# Computed values of surface energy and mean nearest-neighbour distance for films with (11-20) faces

This table records the surface energy and mean nearest-neighbour distance calculated for 18 films with (11-20) faces. LAMMPS was used with EAM throughout.

| crystal | crystal structure | film | surface energy (J/m²) | mean nearest-neighbour distance (Å) |
|---|---|---|---|---|
| Mg(11-20) | R-3m | 9.6 Å | 0.45 | 3.12 |
| Al(11-20) | hcp | 7.1 Å | 0.78 | 2.64 |
| Ag(11-20) | R-3m | 4.3 Å | 1.10 | 2.77 |
| Al3Cu2(11-20) | P-3m1 | 6.1 Å | 1.10 | 2.44 |
| AlAg(11-20) | R-3m | 5.9 Å | 1.12 | 2.76 |
| Ti(11-20) | P6/mmm | 9.1 Å | 1.17 | 2.73 |
| Al3Cu4(11-20) | R-3m | 4.0 Å | 1.27 | 2.52 |
| Al3Ni(11-20) | R-3m | 8.5 Å | 1.28 | 2.54 |
| CoAg(11-20) | WC type | 6.7 Å | 1.29 | 2.54 |
| Al2Ni(11-20) | P-3m1 | 8.3 Å | 1.43 | 2.46 |
| AlCu(11-20) | R-3m | 9.7 Å | 1.43 | 2.57 |
| FePd(11-20) | R-3m | 8.1 Å | 1.81 | 2.58 |
| FeCo(11-20) | R-3m | 6.4 Å | 2.02 | 2.47 |
| FeCoNi(11-20) | P3m1 | 5.0 Å | 2.03 | 2.45 |
| PdPt(11-20) | R-3m | 8.4 Å | 2.20 | 2.65 |
| WMo2(11-20) | P-3m1 | 9.0 Å | 2.31 | 2.71 |
| Re(11-20) | hcp | 6.9 Å | 2.93 | 2.69 |
| Ru(11-20) | hcp | 6.8 Å | 3.16 | 2.64 |

The mean nearest-neighbour distance and the surface energy appeared unrelated across the table. Of the crystals in the table, Mg(11-20) had the largest mean nearest-neighbour distance, at 3.12 Å, and Al3Cu2(11-20) the smallest, at 2.44 Å.